## On the density of states near the Fermi level, mean nearest-neighbour distance and formation energy of crystals of space group P4/mmm

Calculations with PBE in VASP 6.6.1 gave the density of states near the Fermi level, mean nearest-neighbour distance and formation energy listed here for 9 crystals of space group P4/mmm. These results did not establish that all the crystals can be made, and some of them exist only on paper.

| crystal | DOS within 0.2 eV of the Fermi level (states/eV per atom) | mean nearest-neighbour distance (Å) | formation energy (eV/atom) |
|---|---|---|---|
| CoAu | 1.204 | 2.73 | 0.256 |
| Ti2TaAlW4 | 1.203 | 2.76 | 0.086 |
| AlCu2Ru | 0.690 | 2.56 | 0.052 |
| NbW3C4 | 0.491 | 2.19 | 0.019 |
| Nb2SiN | 0.617 | 2.40 | −0.165 |
| CdSnSeS | 0.183 | 2.85 | −0.418 |
| Al4Ni3Pt | 0.394 | 2.53 | −0.725 |
| BaAl2SnO6 | 0.238 | 2.03 | −2.225 |
| HfTi2PbO6 | 0.332 | 2.10 | −2.355 |

The formation energy ranged from −2.355 eV/atom for HfTi2PbO6 to 0.256 eV/atom for CoAu. As a tendency, crystals with a higher density of states near the Fermi level also showed a higher formation energy. This did not hold for HfTi2PbO6 and CdSnSeS. HfTi2PbO6 had a higher density of states near the Fermi level (0.332 states/eV per atom, against 0.183 states/eV per atom for CdSnSeS), and yet its formation energy was lower: −2.355 eV/atom against −0.418 eV/atom.